Table of band gaps for crystals that contain sulfur

The table lists the band gaps of 12 crystals that contain sulfur, calculated with GLLB-SC in GPAW. Before these calculations, all structures had been relaxed with rev-vdW-DF2. The column of mean atomic mass is derived from the formula alone and involves no calculation.

| crystal | mean atomic mass (u) | band gap (eV) |
|---|---|---|
| Pt4TeSe4S3 (Pm) | 110.00 | 0.25 |
| PtS2 (CdI2 type) | 86.40 | 0.31 |
| Ge3SnSe2S2 (Imm2) | 69.83 | 0.53 |
| SrGeS3 (R3m) | 51.29 | 0.55 |
| Ge2Sb2S5 (P-3m1) | 61.01 | 0.77 |
| PdPtSe2S2 (P-1) | 87.26 | 0.80 |
| WMoTe3S (Pm) | 115.77 | 0.88 |
| W3MoTe3S5 (Pm) | 99.21 | 1.20 |
| ZrSeS (P3m1) | 67.42 | 1.37 |
| PbSnS2 (Pmc2_1) | 97.51 | 1.58 |
| ZnPbS2 (R3m) | 84.17 | 1.79 |
| Ca2SO (P-4m2) | 32.05 | 4.86 |

Sorting the crystals by mean atomic mass reveals no clear pattern in the band gap. The largest band gap in the table belongs to Ca2SO, at 4.86 eV, and the smallest to Pt4TeSe4S3, at 0.25 eV.